### Work function and surface energy of films with (010) faces: calculated values

Using Quantum ESPRESSO with LDA, I calculated the work function and surface energy of 20 films with (010) faces, and these are the values.

```
crystal         crystal structure    film  work function (eV)  surface energy (J/m²)
Nb2S5(010)                   Pmmn   7.5 Å               5.692                    0.6
PdPtSe2S2(010)             P2_1/c   8.3 Å               5.452                    0.6
Li2TaSbN4(010)               C2/m   7.7 Å               5.211                    2.2
PdS2(010)                    Pbca   8.4 Å               5.169                    0.8
WP2(010)                   Cmc2_1  22.2 Å               5.125                    1.9
CoNiSi2(010)               Pmn2_1  15.4 Å               5.115                    3.1
NiGe(010)                    Pnma   3.4 Å               5.077                    1.6
TaV2W3(010)                  Cmmm   8.9 Å               5.050                    3.2
NbMo5(010)                   Cmmm   6.7 Å               4.994                    3.4
TaNbN2(010)                  Imm2   5.7 Å               4.897                    3.7
TiTaNbMo3(010)               Cmm2   9.1 Å               4.834                    2.7
WMo4(010)                    Fmmm   4.4 Å               4.730                    3.2
NbWB2(010)                   Amm2   4.8 Å               4.575                    4.3
Ta2VCN2(010)                 Amm2  17.8 Å               4.473                    4.0
ZnAg3(010)                   C2/m   4.3 Å               4.307                    1.3
Ti3AlCu2(010)                Pmmn  16.7 Å               4.020                    2.4
TiSi(010)                    Cmmm   6.1 Å               3.877                    1.4
LiMg2Sn(010)                   Cm   4.9 Å               3.556                    0.7
BaSrCuO3(010)                Imm2   4.0 Å               3.436                    0.9
Li2CuO2(010)                 Immm   3.6 Å               3.050                    0.8
```

Across these crystals, the surface energy shows no clear dependence on the work function. The work function ranges from 3.050 eV for Li2CuO2(010) to 5.692 eV for Nb2S5(010).